Below are calculated change in volume per atom, density of states near the Fermi level and distance to the site's neighbours for 6 point defects in crystals that contain bismuth. The method throughout is PBEsol, and the code is SIESTA 5.4.2.

| crystal | crystal structure | defect | change in volume (%) | DOS within 0.4 eV of the Fermi level (states/eV per atom) | mean distance to neighbours (Å) |
|---|---|---|---|---|---|
| PtBi2 | P31m | 5.56% Pb | -0.2 | 0.4 | 2.897 |
| BaPd2BiSb | Pmm2 | 25% Au | 1.8 | 0.4 | 2.813 |
| La2BiO2 | I4/mmm | 25% Lu | -4.7 | 0.1 | 2.189 |
| Ga2InBi3 | P3m1 | 12.5% Sn | 2.3 | 0.2 | 2.958 |
| PtBiTe | P2_13 | 12.5% W | -1.1 | 0.5 | 2.528 |
| NaYBi | I4/mmm | 25% Mg | 0.6 | 0.6 | 3.233 |

- Where the distance to the site's neighbours is larger, the change in volume per atom is usually larger too.
- Take PtBi2 with 5.56% Pb (distance to the site's neighbours 2.897 Å, change in volume per atom -0.2 %) and BaPd2BiSb with 25% Au (distance to the site's neighbours 2.813 Å, change in volume per atom 1.8 %). The first has the larger distance to the site's neighbours, but its change in volume per atom is smaller, which goes against the trend.
- Of all the entries, NaYBi with 25% Mg has the largest distance to the site's neighbours, at 3.233 Å, and La2BiO2 with 25% Lu has the smallest, at 2.189 Å.